## Calculated volume per atom, density and formation energy for crystals that contain tellurium

Using SIESTA and the LDA method, we computed the volume per atom, density and formation energy for 8 crystals that contain tellurium, and the table gathers them in one place. One column is different in kind: the mean atomic mass is simply worked out from the formula of each crystal.

```
crystal       structure  volume per atom (Å³)  density (g/cm³)  formation energy (eV/atom)  mean atomic mass (u)
Nb2TeS3            Imm2                  20.6             5.52                      −1.122                 68.27
Sc2HgTe2S2          R3m                  27.2             5.32                      −0.958                 87.12
Zn4Te3Se          Pm-3m                  20.9             7.18                      −0.165                 90.41
Zn6Te5Se           P31m                  26.9             5.72                      −0.287                 92.44
ZnCd2TeSe2         Immm                  22.0             7.25                      −0.341                 95.96
Cd4Sn2Te3Se3       P3m1                  32.5             5.57                      −0.200                108.90
ZnCdHg2Te4        P-42m                  32.4             6.97                      −0.150                136.17
PbSb2Te4          I-4m2                  33.4             6.83                      −0.045                137.30
```

Crystals with a larger volume per atom tend to have a higher mean atomic mass as well. Compare Sc2HgTe2S2 and ZnCd2TeSe2: the volume per atom is larger for Sc2HgTe2S2 (27.2 Å³, against 22.0 Å³), while the mean atomic mass is lower (87.12 u, against 95.96 u). The volume per atom ranges from 20.6 Å³ for Nb2TeS3 up to 33.4 Å³ for PbSb2Te4.